Computed values for crystals of two elements: Fermi velocity and density of states near the Fermi level

Using GPAW with SCAN, the Fermi velocity and density of states near the Fermi level were calculated for 13 crystals of two elements, and the results are gathered in the table. The structures used here come from a prior relaxation with PBEsol. Only the mean atomic mass is not computed here. It is fixed by the formula of each crystal.

| crystal | mean Fermi velocity (×10⁵ m/s) | mean atomic mass (u) | DOS within 0.2 eV of the Fermi level (states/eV per atom) |
|---|---|---|---|
| PtSn (NiAs type) | 10.518 | 156.90 | 0.33 |
| InAu (P3m1) | 9.316 | 155.89 | 0.36 |
| IrSn (NiAs type) | 7.938 | 155.47 | 0.38 |
| TaAs (wurtzite) | 4.636 | 127.94 | 1.05 |
| TiAu (CsCl type) | 4.006 | 122.42 | 0.68 |
| ZnAg (CsCl type) | 15.305 | 86.62 | 0.23 |
| FePd (P4/mmm) | 5.470 | 81.13 | 0.56 |
| TiZn3 (Cu3Au type) | 3.912 | 61.00 | 0.71 |
| VNi2 (Immm) | 3.710 | 56.11 | 0.78 |
| GaSi (I-4m2) | 12.191 | 48.90 | 0.40 |
| ZrH (P4_2/mmc) | 3.951 | 46.12 | 0.47 |
| CoSi (P4/mmm) | 3.741 | 43.51 | 0.43 |
| TiN (rock salt) | 7.516 | 30.94 | 0.39 |

Broadly, crystals with a higher Fermi velocity tend to have a lower density of states near the Fermi level. TaAs does not fit this tendency: its Fermi velocity is higher than that of CoSi (4.636 ×10⁵ m/s against 3.741 ×10⁵ m/s), yet its density of states near the Fermi level is higher (1.05 states/eV per atom against 0.43 states/eV per atom).

Likewise, the Fermi velocity of GaSi (12.191 ×10⁵ m/s) is higher than that of InAu (9.316 ×10⁵ m/s), even though the density of states near the Fermi level of GaSi is higher: 0.40 states/eV per atom against 0.36 states/eV per atom. The Fermi velocity spans from 3.710 ×10⁵ m/s for VNi2 up to 15.305 ×10⁵ m/s for ZnAg.